# Table of electron affinity, ionisation energy and minimum direct gap for films with (111) faces

The following table gives calculated electron affinity, ionisation energy and minimum direct gap for 8 films with (111) faces. The calculations used PBEsol as implemented in GPAW.

```
crystal	crystal structure	film	electron affinity (eV)	ionisation energy (eV)	minimum direct gap (eV)
Mg2OsH6(111)	Fm-3m	11.5 Å	1.96	5.2	3.245
Rb2SnCl6(111)	Fm-3m	17.5 Å	4.30	6.9	2.578
Cs2TeCl6(111)	Fm-3m	12.0 Å	3.38	6.0	2.777
Si(111)	diamond	12.5 Å, H-capped	3.87	4.7	1.656
Cs2TeI6(111)	Fm-3m	6.7 Å	4.14	5.8	1.643
CaF2(111)	fluorite	6.3 Å	1.36	8.1	6.901
C(111)	diamond	16.4 Å, H-capped	0.79	3.4	2.655
Ag2O(111)	Pn-3m	8.1 Å	4.56	5.1	0.598
```

Where the minimum direct gap is larger, the electron affinity is usually smaller. Take Mg2OsH6(111) and C(111). The minimum direct gap of Mg2OsH6(111) is larger, 3.245 eV against 2.655 eV, but its electron affinity, 1.96 eV, is larger than that of C(111), 0.79 eV. The electron affinity ranges from 0.79 eV for C(111) to 4.56 eV for Ag2O(111).